# Crystals of space group P-43m that contain arsenic: density, formation energy, band gap and lattice parameter a

The density, formation energy, band gap and lattice parameter a shown here for 7 crystals of space group P-43m that contain arsenic are calculated values. Quantum ESPRESSO was used, with LDA as the method. Calculations of this kind do not show whether all of these crystals can be made. Some of them exist only on paper.

| crystal | density (g/cm³) | formation energy (eV/atom) | band gap (eV) | a (Å) |
|---|---|---|---|---|
| Al4AsP3 | 2.78 | -0.5656 | 1.1 | 5.48 |
| Al4As3P | 3.47 | -0.4978 | 1.2 | 5.58 |
| Al3AsN4 | 3.87 | -0.9253 | 0.0 | 4.50 |
| Li4Zn4AsP3 | 4.21 | -0.5665 | 0.8 | 5.65 |
| Li4Zn4As3P | 4.76 | -0.5382 | 0.8 | 5.75 |
| GaIn3As4 | 5.72 | -0.2224 | 0.0 | 5.92 |
| Mg4Ag4Sb3As | 6.32 | -0.2637 | 0.0 | 6.34 |

When the crystals are compared by density, those with the higher values are mostly found to have a larger lattice parameter a too. Al3AsN4 and Al4AsP3 go against this. Although the density of Al3AsN4 (3.87 g/cm³) is higher than that of Al4AsP3 (2.78 g/cm³), a smaller lattice parameter a is obtained for Al3AsN4: 4.50 Å against 5.48 Å. Among the listed crystals, 3 contain aluminium. Their mean lattice parameter a is 5.19 Å, against 5.92 Å for the others.